Each of the 9 films that contain scandium in the table was calculated with LDA in Quantum ESPRESSO, and the columns give the resulting electron affinity and band gap.

| crystal | crystal structure | film | electron affinity (eV) | band gap (eV) |
|---|---|---|---|---|
| Na2YScF8(11-20) | – | 8 Å, Sc at the surface | 2.06 | 6.44 |
| ScAlO3(11-20) | R3c | 7.5 Å | 3.14 | 3.73 |
| ScZnAlO4(11-20) | R3m | 6.4 Å | 3.16 | 3.22 |
| KScO2(11-20) | R-3m | 7.9 Å | 1.42 | 2.66 |
| Sc2InN3(110) | I4/mmm | 6.7 Å | 3.01 | 1.36 |
| ScAlN2(110) | P4/mmm | 10.7 Å | 2.71 | 1.17 |
| Sc3AlInN5(110) | I4mm | 4.4 Å | 3.27 | 0.77 |
| ScIn3Te4(100) | I-42m | 8.3 Å | 4.66 | 0.60 |
| ScInCu2O4(11-20) | P-3m1 | 4.8 Å | 4.10 | 0.49 |

Of all entries, ScIn3Te4(100) has the largest electron affinity, 4.66 eV, and KScO2(11-20) the smallest, 1.42 eV. Where the band gap is larger, the electron affinity is usually smaller. Compare ScZnAlO4(11-20) and ScAlN2(110): the band gap is 3.22 eV for ScZnAlO4(11-20) and 1.17 eV for ScAlN2(110), yet the electron affinity of ScZnAlO4(11-20), 3.16 eV, is larger than that of ScAlN2(110), 2.71 eV. A mean electron affinity of 3.76 eV holds for the 4 crystals that contain indium, and a mean of 2.50 eV for all others.